Listed below are the volume per atom, density and formation energy of 19 crystals that contain carbon, as calculated with PET-OMAD-S using UPET. The mean atomic mass is not a calculated quantity. It follows directly from the chemical formula.

```
crystal,volume per atom (Å³),mean atomic mass (u),density (g/cm³),formation energy (eV/atom)
GeSn2C (R3m),21.613,80.52,6.19,0.62
Si2GeSnC2 (I-4m2),15.253,45.26,4.93,0.40
SnGeSiC (P3m1),18.312,57.86,5.25,0.36
Si12Sn3C (I-4m2),20.792,44.07,3.52,0.23
TaSi3Ge3C (P3m1),18.521,61.89,5.55,0.19
LiGaC (half-Heusler),10.037,29.56,4.89,0.11
HfAlC2 (P4/mmm),11.251,57.37,8.47,-0.11
TiTaC2 (P-4m2),13.366,63.21,7.85,-0.15
Ta5C6 (P6_3/mcm),11.645,88.80,12.66,-0.22
Ta6SiC5 (C2/m),11.872,97.82,13.68,-0.40
KCSN (Pbcm),20.519,24.29,1.97,-0.43
HfTa3C2 (C2/m),14.092,124.23,14.64,-0.66
Ti4AlGaC2 (P-6m2),13.476,39.02,4.81,-0.80
HfTa2C3 (P2_1/m),11.303,96.07,14.11,-0.84
Hf6TaWC8 (I4/mmm),11.748,95.74,13.53,-0.85
Zr2TiC3 (Immm),11.829,44.39,6.23,-0.87
Ta3CN2 (Amm2),11.471,97.15,14.06,-0.98
Ti3C2N (Immm),9.666,30.27,5.20,-1.32
Ti3CN2 (I4/mmm),9.462,30.60,5.37,-1.66
```

With 14.64 g/cm³, HfTa3C2 has the highest density of all crystals in the table, whereas the density of KCSN is lowest, at 1.97 g/cm³. Where the density is higher, the mean atomic mass is mostly higher too. One deviation from the trend is found when HfAlC2 is compared with GeSn2C: with a higher density (8.47 g/cm³ against 6.19 g/cm³), HfAlC2 nevertheless has a mean atomic mass that is lower (57.37 u against 80.52 u). More room is taken up per atom in GeSn2C than in HfAlC2, at 21.613 Å³ and 11.251 Å³ respectively. For this reason GeSn2C is the less dense of the two, although its atoms are heavier. Another deviation is observed for Zr2TiC3 and SnGeSiC. The higher density is obtained for Zr2TiC3 (6.23 g/cm³, against 5.25 g/cm³ for SnGeSiC), but the mean atomic mass of Zr2TiC3, 44.39 u, is lower than the value of 57.86 u obtained for SnGeSiC. SnGeSiC is less dense than Zr2TiC3 even though its atoms are heavier on average. This follows from the volume per atom, which is 18.312 Å³ for SnGeSiC and 11.829 Å³ for Zr2TiC3. A mean density of 12.01 g/cm³ is obtained for the 8 crystals that contain tantalum, compared with 5.17 g/cm³ for the rest.